Table of change in volume per atom and maximum gap near the Fermi level: point defects in crystals that contain sulfur

Below are 17 point defects in crystals that contain sulfur. Their change in volume per atom and maximum gap near the Fermi level come from PBE+D3(BJ) calculations run in GPAW.

\begin{tabular}{lrrrr}
\hline
crystal & crystal structure & defect & change in volume (\%) & max. gap near the Fermi level (eV) \\
\hline
YBi2SbS6 & Cm & 16.7\% Br & 5.755 & 0.69 \\
Mo2TeSe2S & P3m1 & I-doped, cell of 24 atoms & 3.011 & 0.49 \\
WMoS4 & R3m & In-doped, cell of 24 atoms & 2.977 & 0.56 \\
Sn2SeS3 & P3m1 & 8.33\% Br, −1\% biaxial strain in the (0001) plane & 1.956 & 0.51 \\
MoSeS & P-6m2 & Br-doped, cell of 24 atoms & 1.677 & 0.36 \\
Hf2Se3S & P-3m1 & Bi-doped, cell of 36 atoms & 0.745 & 0.36 \\
GaIn3S4 & P3m1 & 6.25\% Cl & 0.509 & 0.82 \\
W3MoS8 & P-6m2 & 11.1\% Ta & 0.172 & 0.41 \\
Mo4SeS7 & Pm & 14.3\% As & -0.005 & 0.36 \\
Ga3InSe2S2 & P3m1 & Si-doped, cell of 32 atoms & -0.277 & 0.69 \\
MoS2 & P6\_3/mmc & 6.25\% As & -0.452 & 0.49 \\
W3MoSe3S5 & Cm & 10\% P & -0.836 & 0.46 \\
WSeS & P3m1 & Cl-doped, cell of 36 atoms & -0.882 & 0.53 \\
W4SeS7 & Pm & 7.14\% P & -0.923 & 0.59 \\
Mo4Se5S3 & Pm & 20\% As & -1.773 & 0.22 \\
WS2 & R3m & 25\% V & -2.374 & 0.68 \\
HfS2 & CdI2 type & 16.7\% N, +3\% biaxial strain in the (0001) plane & -5.736 & 1.68 \\
\hline
\end{tabular}

Of the crystals in the table, HfS2 with 16.7% N has the largest maximum gap near the Fermi level, 1.68 eV, and Mo4Se5S3 with 20% As the smallest, 0.22 eV. The maximum gaps near the Fermi level do not follow the changes in volume per atom in any clear way in these data. The 8 crystals that contain molybdenum have a mean maximum gap near the Fermi level of 0.42 eV, the others one of 0.73 eV.